The table lists the lattice parameter b, volume per atom and band gap of 11 crystals of space group P-1, calculated with LDA in CP2K 2026.2. Calculations with LDA typically give band gaps smaller than those measured.

| crystal | b (Å) | volume per atom (Å³) | band gap (eV) |
|---|---|---|---|
| AsP2H5O10 | 5.5129 | 9.194 | 4.087 |
| NiSb2F12 | 5.2451 | 11.925 | 1.110 |
| P3H5O10 | 5.4932 | 8.728 | 5.749 |
| Cd3Br4Cl2 | 6.7444 | 26.299 | 2.559 |
| Zn2AsO5 | 5.6642 | 11.831 | 0.000 |
| As3H5O10 | 5.6035 | 9.592 | 3.700 |
| Na2ZnSnO4 | 7.0670 | 10.945 | 2.044 |
| YScIn2N4 | 6.5157 | 12.411 | 1.068 |
| MnSb2F12 | 5.3863 | 12.671 | 0.636 |
| Si5Pb | 6.5086 | 21.825 | 0.000 |
| CoCuP4 | 4.7649 | 13.934 | 0.000 |

Of all entries, Cd3Br4Cl2 has the largest volume per atom, at 26.299 Å³. P3H5O10 has the smallest, at 8.728 Å³. The band gap and the volume per atom broadly move in opposite directions across the table. Cd3Br4Cl2 and Zn2AsO5 depart from this. Cd3Br4Cl2 has the larger band gap (2.559 eV against 0.000 eV), yet its volume per atom is larger (26.299 Å³ against 11.831 Å³). The 5 crystals that contain oxygen have a mean volume per atom of 10.058 Å³, against 16.511 Å³ for the others.